For 11 crystals of space group R3m that contain oxygen, PBEsol calculations in Quantum ESPRESSO 7.5 yield the volume per atom and band gap shown in the table. Unlike the other columns, the mean atomic mass follows from the formula rather than from the calculations.

| crystal | mean atomic mass (u) | volume per atom (Å³) | band gap (eV) |
|---|---|---|---|
| Al4Cd2S7O | 40.9 | 17.906 | 0.9 |
| RbClO3 | 33.8 | 17.461 | 5.1 |
| ZnHgO2 | 74.5 | 14.157 | 0.0 |
| CoPtSeO | 87.2 | 13.468 | 0.0 |
| Sr3VPO8 | 36.4 | 13.238 | 3.8 |
| MnAsO3 | 35.6 | 12.490 | 0.0 |
| LiCoSeO | 40.2 | 12.346 | 0.6 |
| Sc2O3 | 27.6 | 12.066 | 3.0 |
| MgO | 20.2 | 11.905 | 3.4 |
| Zn6CuO7 | 40.6 | 11.678 | 0.0 |
| GaInO3 | 46.5 | 11.530 | 1.4 |

Al4Cd2S7O tops the table in volume per atom with 17.906 Å³. GaInO3 sits at the bottom with 11.530 Å³. In this set the volume per atom does not follow the mean atomic mass in any clear way. The mean atomic mass hardly separates Al4Cd2S7O (40.9 u) from Zn6CuO7 (40.6 u), while the volume per atom does: 17.906 Å³ against 11.678 Å³.